A look at density and mean nearest-neighbour distance in crystals of space group Pm

Collected below are 14 crystals of space group Pm and their density and mean nearest-neighbour distance, each value the result of a PBE calculation in GPAW.

```
crystal      density (g/cm³)  mean nearest-neighbour distance (Å)
GaIn5As6                5.31                               2.6135
Cs3KAg2Bi2              5.07                               3.3570
Ga2In2Sb3As             5.35                               2.6763
Ag2PdSn                10.04                               2.8840
GaIn2Sb2As              5.38                               2.6665
Cu2AgPd3Sn2            10.05                               2.7472
Si8Ge7C                 3.77                               2.2836
MgPt3N3F3               8.51                               1.9216
HfPt3Si4               11.10                               2.4928
ZrNbRu2Si2              7.93                               2.5492
AlGaIn2Sb4              5.11                               2.7323
Si3GeC2                 3.68                               1.9842
GaIn3SbAs3              5.34                               2.6248
AlIn2Sb2As              5.02                               2.6629
```

Whatever connection there may be between mean nearest-neighbour distance and density, it does not show up in these numbers. Although Cu2AgPd3Sn2 and AlGaIn2Sb4 share nearly the same mean nearest-neighbour distance (2.7472 Å and 2.7323 Å), they differ clearly in density, with 10.05 g/cm³ and 5.11 g/cm³.

Volumes from PBE usually come out slightly larger than measured ones, so its densities run slightly too low.